### Results for crystals that contain magnesium: volume per atom and density

Listed are 12 crystals that contain magnesium with their volume per atom and density, as calculated by PET-MAD-S 1.6+D3(BJ) in UPET 0.3.1. The mean atomic mass is not a result of the calculations but follows from the formula.

| crystal | structure | volume per atom (Å³) | density (g/cm³) | mean atomic mass (u) |
|---|---|---|---|---|
| MgH2O2 | P-3m1 | 7.81 | 2.48 | 12 |
| NaMgF3 | cubic perovskite | 11.58 | 2.99 | 21 |
| MgV2O6 | Fm-3m | 10.97 | 3.74 | 25 |
| MgCl2 | fluorite | 20.72 | 2.54 | 32 |
| MgZn3O4 | P-43m | 11.68 | 5.06 | 36 |
| MgZnCl4 | P-4m2 | 24.59 | 2.61 | 39 |
| BaMg2P2 | P-3m1 | 24.67 | 3.34 | 50 |
| MgCd5S6 | Cm | 24.49 | 4.40 | 65 |
| MgZn6Se7 | R3m | 22.80 | 5.04 | 69 |
| MgCdTe2 | P-4m2 | 33.74 | 4.82 | 98 |
| Mg2PbI6 | R3m | 36.45 | 5.15 | 113 |
| MgHg2Te3 | I-4m2 | 34.23 | 6.54 | 135 |

At the ends of the range of the volume per atom stand Mg2PbI6 (36.45 Å³) and MgH2O2 (7.81 Å³). On the whole, the volume per atom is larger where the mean atomic mass is higher, although the tendency is not strict. An exception is seen for MgZn6Se7 and MgZnCl4: MgZn6Se7 has the higher mean atomic mass of the two (69 u against 39 u), yet its volume per atom is smaller (22.80 Å³ against 24.59 Å³). If the table is divided, the 3 crystals that contain oxygen give a mean volume per atom of 10.15 Å³, and the others give 25.92 Å³.